Calculated density, minimum direct gap, formation energy and volume per atom for 7 crystals of space group Imm2 that contain antimony are tabulated here. Method: LDA, program: CP2K.

| crystal | density (g/cm³) | minimum direct gap (eV) | formation energy (eV/atom) | volume per atom (Å³) |
|---|---|---|---|---|
| AlGaInSb3 | 5.34 | 0.29 | -0.1412 | 29.884 |
| Ga5SbAs2P2 | 5.10 | 0.45 | -0.2959 | 22.203 |
| B5SbAs2P2 | 4.87 | 0.47 | -0.0593 | 13.215 |
| AlGa2SbP2 | 4.34 | 0.71 | -0.3139 | 22.324 |
| Al3Sb2As | 4.21 | 1.16 | -0.2809 | 26.232 |
| Al3Sb2P | 3.89 | 0.84 | -0.3094 | 25.260 |
| Al5SbAs2P2 | 3.46 | 1.04 | -0.4595 | 22.452 |

Of all entries, Al3Sb2As has the largest minimum direct gap at 1.16 eV, while AlGaInSb3 has the smallest at 0.29 eV. The minimum direct gap tends to fall as the density rises, with some exceptions. Not every pair follows this. For Al3Sb2As the density is 4.21 g/cm³, for Al3Sb2P it is 3.89 g/cm³, yet the minimum direct gap of Al3Sb2As, at 1.16 eV, is larger than the 0.84 eV of Al3Sb2P.